## Electron affinity, ionisation energy and mean nearest-neighbour distance across films with (001) faces

Here we turn to 8 films with (001) faces. Their electron affinity, ionisation energy and mean nearest-neighbour distance, as calculated with PBE in GPAW 26.7.0, are listed in the table that follows.

```
crystal        crystal structure                     film  electron affinity (eV)  ionisation energy (eV)  mean nearest-neighbour distance (Å)
TiO2(001)               I4_1/amd                    9.7 Å                     4.8                     6.2                               1.9483
MgTe(001)                      –  12 Å, Te at the surface                     4.3                     5.0                               2.8777
BaSe(001)              rock salt                   10.0 Å                     2.3                     4.2                               3.2877
ZnWO4(001)                  P2/c                    5.0 Å                     4.0                     7.8                               1.8078
NaMnF4(001)               P2_1/c                    5.6 Å                     4.5                     6.8                               1.9169
GeO2(001)                      –    9 Å, O at the surface                     6.1                     8.1                               1.7505
HfO2(001)               I4_1/amd                   10.6 Å                     2.3                     5.9                               2.0785
Ba2Sr3O5(001)                  –  13 Å, Ba at the surface                     1.0                     2.3                               2.5695
```

In most cases, a crystal with a larger electron affinity also has a higher ionisation energy, though this should be read as a tendency rather than a strict rule. Looking closely, TiO2(001) and ZnWO4(001) do not fit the pattern. The electron affinity is 4.8 eV for TiO2(001) and 4.0 eV for ZnWO4(001), while the ionisation energy is 6.2 eV for TiO2(001) and 7.8 eV for ZnWO4(001), so the ionisation energy of TiO2(001) is lower. Of the crystals in the table, GeO2(001) has the largest electron affinity, 6.1 eV, and Ba2Sr3O5(001) the smallest, 1.0 eV.